# Table of volume per atom and density for crystals that contain lithium

For 12 crystals that contain lithium we computed the volume per atom and density at the PBE level in VASP. The results are given in the following table. The mean atomic mass is not a calculated result. It follows directly from the formula.

```
crystal,structure,volume per atom (Å³),mean atomic mass (u),density (g/cm³)
Li3Hf3Pb,P6mm,19.41,109.07,9.33
LiPb,CsCl type,22.70,107.07,7.83
LiMo2,cubic Laves,17.04,66.28,6.46
LiMo3O4,P-43m,11.61,44.85,6.41
SrLi2GaS4,I-42m,21.28,37.43,2.92
Li2ZrO2,P6/mmm,10.81,27.42,4.21
LiSnH3,P6_3/mmc,9.98,25.73,4.28
Li2Sc,Pccm,22.59,19.61,1.44
Li2AlO2,R-3m,10.48,14.57,2.31
LiF,R-3m,9.64,12.97,2.23
LiBe4,C2/m,8.77,8.60,1.63
LiBe2,P1,9.38,8.32,1.47
```

Looking at the density, Li3Hf3Pb comes out on top with 9.33 g/cm³, and Li2Sc comes last with 1.44 g/cm³. As a rule of thumb for this table, the higher the density, the higher the mean atomic mass, although the trend is not strict. One exception is LiSnH3 compared with SrLi2GaS4: LiSnH3 has the higher density of the two (4.28 g/cm³ against 2.92 g/cm³), yet its mean atomic mass is lower (25.73 u against 37.43 u). A volume per atom of 21.28 Å³, against 9.98 Å³ for LiSnH3, is what makes SrLi2GaS4 the less dense crystal, despite its heavier atoms. LiF is another exception: its density is higher than that of Li2Sc (2.23 g/cm³ against 1.44 g/cm³), yet its mean atomic mass is lower (12.97 u against 19.61 u). Li2Sc has the heavier atoms but still the lower density, since they are spread over 22.59 Å³ per atom, compared with 9.64 Å³ in LiF.